For 18 crystals that contain ruthenium, density and mean nearest-neighbour distance were computed at the CHGNet 0.3.0 level with the chgnet package, as listed below. The column of mean atomic mass was taken from the formulas, not computed.

| crystal | structure | mean atomic mass (u) | density (g/cm³) | mean nearest-neighbour distance (Å) |
|---|---|---|---|---|
| IrRu | CsCl type | 146.6 | 16.633 | 2.669 |
| NbRu3 | Cu3Au type | 99.0 | 10.957 | 2.769 |
| AgRu | R-3m | 104.5 | 10.753 | 2.747 |
| NiRu | R-3m | 79.9 | 10.496 | 2.532 |
| CoNiRu | P2_1/m | 72.9 | 10.123 | 2.499 |
| Ni3Ru | Pmmn | 69.3 | 9.990 | 2.509 |
| Ni2Cu2Ru | C2/m | 69.1 | 9.629 | 2.493 |
| RuPbO3 | cubic perovskite | 71.3 | 9.242 | 2.166 |
| AlRu | CsCl type | 64.0 | 7.886 | 2.597 |
| Ba2TaRuO6 | Fm-3m | 65.3 | 7.819 | 2.198 |
| LaScRuBiO6 | R3 | 59.0 | 7.364 | 2.140 |
| NaLaTaRuO6 | F-43m | 54.0 | 7.061 | 2.150 |
| SrRuO3 | Imma | 47.3 | 6.260 | 2.109 |
| SrTiRu2O6 | P4/mmm | 43.4 | 6.126 | 2.070 |
| Sr2ZrRuO6 | I4/m | 46.4 | 5.719 | 2.145 |
| SrCaRu2O6 | P4/mmm | 42.6 | 5.713 | 2.138 |
| TiRuO4 | Cmmm | 35.5 | 5.372 | 1.981 |
| CaRuO3 | cubic perovskite | 37.8 | 5.164 | 2.129 |

Where the density is higher, the mean nearest-neighbour distance is usually larger too. The trend breaks for CoNiRu and AlRu. Although the density of CoNiRu is higher, at 10.123 g/cm³ against 7.886 g/cm³, its mean nearest-neighbour distance of 2.499 Å is smaller than the 2.597 Å of AlRu. NbRu3 has the largest mean nearest-neighbour distance in the table, 2.769 Å, and TiRuO4 the smallest, 1.981 Å.